### Crystals of space group I4/mmm and their formation energies

This table covers 16 crystals of space group I4/mmm. Their formation energies were calculated with HSE06 using the unnamed code. Unlike the other columns, the mean atomic mass requires no calculation beyond the formula.

| crystal | formation energy (eV/atom) | mean atomic mass (u) |
|---|---|---|
| Sr2SiO4 | -2.884 | 38.19 |
| Y2NiO4 | -2.867 | 42.93 |
| TiNb2CN2 | -1.147 | 45.62 |
| AlNi2 | -0.433 | 48.12 |
| ZrNb2CN2 | -1.078 | 52.84 |
| LaN2 | -0.740 | 55.64 |
| AlCu7 | -0.094 | 58.98 |
| TaV6 | 0.014 | 69.51 |
| Nb2Mo3 | -0.145 | 94.73 |
| W3Si4 | -0.311 | 94.84 |
| Cu3Pt | -0.167 | 96.43 |
| Ta3Nb3Co4Cu2 | 0.221 | 98.70 |
| Ta2NbCo2Cu | 0.211 | 106.04 |
| Ag8Sn | -0.008 | 109.07 |
| Ta2V | 0.009 | 137.61 |
| ZrPt8 | -0.610 | 183.54 |

Between Sr2SiO4, at -2.884 eV/atom, and Ta3Nb3Co4Cu2, at 0.221 eV/atom, lie all other formation energies of the table. Crystals with a higher mean atomic mass tend to have a higher formation energy as well. Against the trend, ZrPt8 combines a higher mean atomic mass than TaV6 (183.54 u versus 69.51 u) with a lower formation energy (-0.610 eV/atom versus 0.014 eV/atom). Among the 4 crystals that contain tantalum, the formation energy averages 0.114 eV/atom. The remaining crystals average -0.874 eV/atom.